**Outward shift of the neighbours and maximum gap near the Fermi level of point defects in crystals that contain sulfur**

Below, the table shows the outward shift of the neighbours and maximum gap near the Fermi level of 6 point defects in crystals that contain sulfur, as we calculate them with PBE+D3(BJ) in Quantum ESPRESSO.

```
crystal   crystal structure                                            defect  mean outward shift of neighbours (Å)  max. gap near the Fermi level (eV)
Bi4Te3S3                R3m        Bi vacancy (site 3 of 4), cell of 29 atoms                                 0.257                               0.301
SnS2                 P6_3mc                S-on-Sn antisite, cell of 24 atoms                                −0.076                               0.884
SnSeS                  P3m1         S vacancy (site 4 of 4), cell of 35 atoms                                 0.074                               0.315
In4Se3S                P3m1        Se vacancy (site 2 of 3), cell of 31 atoms                                −0.271                               0.410
In2SeS                 P3m1  S-on-Se antisite (site 2 of 2), cell of 32 atoms                                −0.030                               0.483
AlPS4                  P222         P vacancy (site 1 of 2), cell of 23 atoms                                −0.315                               1.748
```

The maximum gap near the Fermi level ranges from 0.301 eV for the Bi vacancy in Bi4Te3S3 up to 1.748 eV for the P vacancy in AlPS4. Crystals with a larger outward shift of the neighbours tend to have a smaller maximum gap near the Fermi level. The S-on-Sn antisite in SnS2 does not follow this trend. Its outward shift of the neighbours is larger than that of the Se vacancy in In4Se3S (−0.076 Å against −0.271 Å), but its maximum gap near the Fermi level is larger (0.884 eV against 0.410 eV). Taking the 3 crystals that contain selenium as one group, we obtain a mean maximum gap near the Fermi level of 0.403 eV. The other crystals give 0.978 eV.